# Crystals of space group R3m: calculated longitudinal speed of sound, transverse speed of sound, minimum optical phonon frequency and refractive index

The table below lists the longitudinal speed of sound, transverse speed of sound, minimum optical phonon frequency and refractive index of 6 crystals of space group R3m, as calculated with PBEsol in VASP 6.6.1.

| crystal | longitudinal speed of sound (km/s) | transverse speed of sound (km/s) | min. optical phonon at Γ (cm⁻¹) | long-wavelength refractive index |
|---|---|---|---|---|
| Y2ScGaN4 | 7.049 | 3.7 | 77.9 | 3.266 |
| ScInO3 | 6.697 | 3.3 | 108.9 | 2.169 |
| ScZnInO4 | 6.506 | 3.1 | 79.1 | 2.157 |
| NbAg3Te3Se | 2.615 | 1.4 | 38.8 | 2.754 |
| TlNO3 | 2.143 | 1.0 | 77.8 | 1.807 |
| NaAgCl2 | 3.109 | 1.0 | 23.7 | 1.720 |

As a broad tendency, the crystals with a higher transverse speed of sound are also the ones with a higher minimum optical phonon frequency, though not in every case. Not every pair fits the tendency. The transverse speed of sound of Y2ScGaN4 (3.7 km/s) is higher than that of ScInO3 (3.3 km/s), but the minimum optical phonon frequency of Y2ScGaN4, 77.9 cm⁻¹, is lower than the 108.9 cm⁻¹ found for ScInO3. The 3 crystals that contain scandium have a mean minimum optical phonon frequency of 88.6 cm⁻¹, while the remaining crystals average 46.8 cm⁻¹.